### Density, Fermi velocity, density of states near the Fermi level and volume per atom of crystals of space group F-43m that contain gold

We start with a table of 10 crystals of space group F-43m that contain gold. Its columns show the density, Fermi velocity, density of states near the Fermi level and volume per atom, each calculated with VASP 6.6.1 at the PBEsol level.

```
crystal,density (g/cm³),mean Fermi velocity (×10⁵ m/s),DOS within 0.2 eV of the Fermi level (states/eV per atom),volume per atom (Å³)
AlCu2Au,10.74,12.24,0.26,13.565
LiAlCuAu,8.97,11.79,0.26,13.633
NiCuAuSn,12.06,7.11,0.46,15.078
Cu2AuSb,11.34,5.50,0.48,16.317
Zn2AuGe,10.11,9.66,0.46,16.434
NiAu2Sn,14.37,6.53,0.53,16.503
InAgAu2,14.32,13.22,0.27,17.880
AgAu2Sn,13.88,9.33,0.27,18.556
Sc2AuSn,8.24,1.39,1.95,20.431
LaCdCuAu,10.11,4.55,0.88,21.008
```

Of the crystals in the table, LaCdCuAu has the largest volume per atom, at 21.008 Å³, and AlCu2Au has the smallest, at 13.565 Å³. There is a tendency here: the higher the density of states near the Fermi level, the larger the volume per atom. It does not hold for every pair. Not every pair follows this. The volume per atom of Cu2AuSb (16.317 Å³) is smaller than that of AgAu2Sn (18.556 Å³), even though Cu2AuSb has a higher density of states near the Fermi level, 0.48 states/eV per atom against 0.27 states/eV per atom.